**Computed formation energy, mean nearest-neighbour distance, lattice parameter c and density for crystals of space group P4/nmm that contain mercury**

Using r2SCAN as implemented in the unnamed plane-wave code, we computed the formation energy, mean nearest-neighbour distance, lattice parameter c and density of 7 crystals of space group P4/nmm that contain mercury. The table below summarizes these values.

| crystal | formation energy (eV/atom) | mean nearest-neighbour distance (Å) | c (Å) | density (g/cm³) |
|---|---|---|---|---|
| NaHgP | -0.157 | 2.8043 | 7.052 | 6.3 |
| NaScInHg | -0.314 | 3.0479 | 7.321 | 7.1 |
| NaGdInHg | -0.378 | 3.1769 | 7.532 | 8.1 |
| NaEuInHg | -0.406 | 3.2727 | 7.866 | 7.4 |
| NaSrInHg | -0.364 | 3.3380 | 8.090 | 6.1 |
| CaHgBiF | -1.626 | 2.7301 | 9.574 | 8.4 |
| KNaInHg | -0.120 | 3.4158 | 9.827 | 5.1 |

In general, the formation energy is lower where the density is higher, although the trend is not strict. Compare NaHgP with NaSrInHg. The density is higher for NaHgP (6.3 g/cm³ against 6.1 g/cm³), but the formation energy of NaHgP is higher (-0.157 eV/atom against -0.364 eV/atom). The formation energy ranges from -1.626 eV/atom for CaHgBiF up to -0.120 eV/atom for KNaInHg.